# Calculated density and volume per atom for crystals that contain zirconium

I calculated the density and volume per atom of 11 crystals that contain zirconium with PBE, using the unnamed code, and collected the results in the following table. Unlike the other columns, the mean atomic mass did not come from the calculations, since it follows from the formula alone.

```
crystal   structure  density (g/cm³)  mean atomic mass (u)  volume per atom (Å³)
Zr3SnSe      P4/mmm             5.20                 94.27                 30.12
ZrHfSe3      P6/mmm             5.66                101.33                 29.70
Zr2Pb3C3     P6/mmm             7.24                105.01                 24.07
Ca3Zr3N2     P4/mmm             4.07                 52.74                 21.52
Zr2W          P-6m2             9.99                122.10                 20.29
ZrSi2          Fddd             4.90                 49.13                 16.65
ZrO2           C2/m             4.52                 41.07                 15.08
Zr2C3          R-3c             5.08                 43.70                 14.29
ZrC         WC type             6.30                 51.62                 13.61
ZrH        P4_2/mmc             5.85                 46.12                 13.09
MgZrH5       P4/mmm             3.68                 17.22                  7.78
```

The largest volume per atom in the table was found for Zr3SnSe, at 30.12 Å³, while the smallest volume per atom was that of MgZrH5, at 7.78 Å³. I found that a larger volume per atom usually went together with a higher mean atomic mass. The trend was broken by Zr3SnSe and Zr2W: although the volume per atom of Zr3SnSe (30.12 Å³) was larger than that of Zr2W (20.29 Å³), its mean atomic mass (94.27 u) was lower than that of Zr2W (122.10 u).